Table of shear modulus, minimum optical phonon frequency and maximum zone-centre phonon frequency without LO shift, crystals that contain zinc

For 10 crystals that contain zinc, shear modulus, minimum optical phonon frequency and maximum zone-centre phonon frequency without LO shift were calculated with PET-OMAD-S+D3(BJ), using UPET. The results are tabulated below.

| crystal | structure | shear modulus (GPa) | min. optical phonon at Γ (cm⁻¹) | max. phonon at Γ, no LO shift (cm⁻¹) |
|---|---|---|---|---|
| Zn6TeSe3S2 | P3m1 | 28.2 | 30 | 337 |
| Zn2SiGeP4 | I-4 | 50.6 | 95 | 480 |
| MgZn5Se6 | Pmm2 | 24.6 | 40 | 316 |
| ZnGeN2 | R3m | 78.4 | 118 | 779 |
| ZnGeN2 | R-3m | 117.2 | 115 | 636 |
| Zn6Se5S | Cm | 28.8 | 46 | 313 |
| MgZnCd2S4 | Cm | 18.6 | 44 | 363 |
| Zn5Te2Se2S | R3m | 26.2 | 29 | 325 |
| Zn5Te2Se2S | Imm2 | 26.7 | 40 | 290 |
| ZnCdHgS3 | Imm2 | 19.3 | 28 | 308 |

Maximum zone-centre phonon frequency without LO shift ranges from 290 cm⁻¹ for Zn5Te2Se2S (Imm2) to 779 cm⁻¹ for ZnGeN2 (R3m). The table shows a tendency for maximum zone-centre phonon frequency without LO shift to follow minimum optical phonon frequency. Crystals with a higher minimum optical phonon frequency mostly have a higher maximum zone-centre phonon frequency without LO shift.

Zn6Se5S and Zn6TeSe3S2 break the pattern. Minimum optical phonon frequency: 46 cm⁻¹ for Zn6Se5S, 30 cm⁻¹ for Zn6TeSe3S2. Maximum zone-centre phonon frequency without LO shift: 313 cm⁻¹ for Zn6Se5S, 337 cm⁻¹ for Zn6TeSe3S2, so the maximum zone-centre phonon frequency without LO shift of Zn6Se5S is lower. The 3 crystals that contain germanium have a mean maximum zone-centre phonon frequency without LO shift of 632 cm⁻¹. The others average 322 cm⁻¹.